Here are 15 crystals that contain selenium, with their minimum direct gaps as calculated with PBE using Quantum ESPRESSO. Before these calculations, the crystal structures had been relaxed with PBEsol. Mean atomic mass comes straight from the formula rather than from the calculations.

```
crystal        structure  mean atomic mass (u)  minimum direct gap (eV)
PdSeO4              C2/c                 41.56                      1.5
MgZnSe2               Cm                 61.91                      1.9
Zn2Sn2SeS3          P3m1                 67.92                      1.3
Ca4Sb2Se           P-6m2                 68.97                      1.2
Zn10TeSe8S            Cm                 72.26                      1.0
Y2Se2S             P-6m2                 73.56                      1.6
Zn4CdSe5             R3m                 76.88                      0.9
Cd4SeS3               Pm                 78.10                      0.9
SeICl                R-3                 80.44                      1.2
AuAsP2Se7             C2                 80.60                      0.7
Na2Sb2TeSe3           Pm                 81.75                      1.0
Cd2SeS              P3m1                 83.96                      0.7
Rb2Pd3Se4           Fddd                 89.56                      1.0
MgZnCd4Te4Se2       P3m1                100.64                      0.6
HgGeSe2           Pmn2_1                107.79                      0.5
```

As a rule, the mean atomic mass falls as the minimum direct gap rises in this table. Not every pair fits. With a minimum direct gap of 1.0 eV, Rb2Pd3Se4 is ahead of AuAsP2Se7 at 0.7 eV, but its mean atomic mass of 89.56 u is higher than the 80.60 u of AuAsP2Se7. Looking at minimum direct gap alone, MgZnSe2 leads with 1.9 eV, and HgGeSe2 trails with 0.5 eV.